**Calculated energy above the bulk and density of states near the Fermi level for sheets that contain niobium**

The table lists the energy above the bulk and density of states near the Fermi level of 8 sheets that contain niobium, all calculated with PBE+D3(BJ) in VASP.

| crystal | form | energy above the bulk (J/m²) | DOS within 0.2 eV of the Fermi level (states/eV per atom) |
|---|---|---|---|
| HfNb3S8 | 2 layers | 0.56 | 0.44 |
| NbMoSe4 | 4 layers | 0.62 | 0.59 |
| Nb2NiS5 | 2 layers | 0.49 | 0.22 |
| NbCrS4 | single layer | 0.55 | 0.40 |
| NbBiCl | 2 layers | 0.48 | 0.55 |
| ScNb2InSe4S4 | 2 layers | 0.46 | 0.18 |
| ScNbPTe2 | single layer | 0.62 | 0.68 |
| YNbSe4 | 3 layers | 0.53 | 0.19 |

The density of states near the Fermi level and the energy above the bulk broadly go together: crystals whose density of states near the Fermi level is higher mostly have a higher energy above the bulk. NbBiCl and NbCrS4 do not fit the pattern. With 0.55 states/eV per atom, NbBiCl has a higher density of states near the Fermi level than NbCrS4 with 0.40 states/eV per atom, yet the energy above the bulk of NbBiCl (0.48 J/m²) is lower than that of NbCrS4 (0.55 J/m²).